Comparison of films that contain oxygen by ionisation energy and band gap

The 6 films that contain oxygen in the table were treated with PBEsol in SIESTA, and their ionisation energy and band gap are given as calculated. Structural relaxation preceded these calculations and used r2SCAN.

| crystal | crystal structure | film | ionisation energy (eV) | band gap (eV) |
|---|---|---|---|---|
| Mg4ZnO5(100) | C2/m | 4.3 Å | 4.095 | 0.471 |
| Cu2O(111) | Pn-3m | 4.8 Å | 5.198 | 0.787 |
| CaSO4(100) | Cmcm | 10.5 Å | 7.267 | 5.870 |
| ZrSeO(100) | P4/nmm | 3.6 Å | 5.716 | 1.246 |
| Sr2PdO3(001) | Immm | 12.7 Å | 2.449 | 0.211 |
| Ba2FeBiO6(110) | Fm-3m | 8.7 Å | 4.411 | 0.310 |

Crystals with a larger band gap tend to have a higher ionisation energy as well. One departure from this trend concerns Mg4ZnO5(100) and Ba2FeBiO6(110). Although the band gap of Mg4ZnO5(100) is larger (0.471 eV versus 0.310 eV), its ionisation energy is lower (4.095 eV versus 4.411 eV). CaSO4(100) has the largest band gap in the table, at 5.870 eV, and Sr2PdO3(001) the smallest, at 0.211 eV.